Listed below are the density and lattice parameter a of 9 crystals with the bcc structure, as calculated using LDA and the VASP code.

```
crystal	density (g/cm³)	a (Å)
Al	2.76	3.189
B	3.02	2.281
Sr	3.04	4.574
Cl	3.21	3.322
Y	4.98	3.900
As	6.95	3.297
Cr	7.96	2.788
Cd	9.17	3.441
Ag	11.11	3.183
```

No clear relation between the density and the lattice parameter a is apparent in these data. Although B and Sr have nearly the same density (3.02 g/cm³ and 3.04 g/cm³), their lattice parameter a differs markedly (2.281 Å and 4.574 Å).